## Crystals of space group P-6m2 that contain selenium, computed lattice parameter a, elastic constant C12, elastic constant C44 and elastic constant C11

For 8 crystals of space group P-6m2 that contain selenium, lattice parameter a, elastic constant C12, elastic constant C44 and elastic constant C11 were calculated with PBE+D3(BJ), using the unnamed code. The results are tabulated below.

| crystal | a (Å) | C12 (GPa) | C44 (GPa) | C11 (GPa) |
|---|---|---|---|---|
| YNbSe4 | 3.57 | 68.6 | 2 | 55 |
| ScNbSe4 | 3.46 | 77.8 | 5 | 68 |
| NbTeSe | 3.50 | 61.1 | 11 | 86 |
| Al2SeS | 3.64 | 27.0 | 9 | 101 |
| TiTaSe4 | 3.43 | 47.9 | 20 | 151 |
| ReW3Se8 | 3.28 | 19.8 | 24 | 152 |
| MoTeSe | 3.38 | 35.1 | 26 | 160 |
| WTeSe | 3.38 | 29.6 | 27 | 174 |

At the top of the elastic constant C44 range is WTeSe with 27 GPa. At the bottom is YNbSe4 with 2 GPa. The table shows a tendency for elastic constant C11 to follow elastic constant C44. Crystals with a higher elastic constant C44 mostly have a higher elastic constant C11. NbTeSe and Al2SeS break the pattern. Elastic constant C44: 11 GPa for NbTeSe, 9 GPa for Al2SeS. Elastic constant C11: 86 GPa for NbTeSe, 101 GPa for Al2SeS, so the elastic constant C11 of NbTeSe is lower.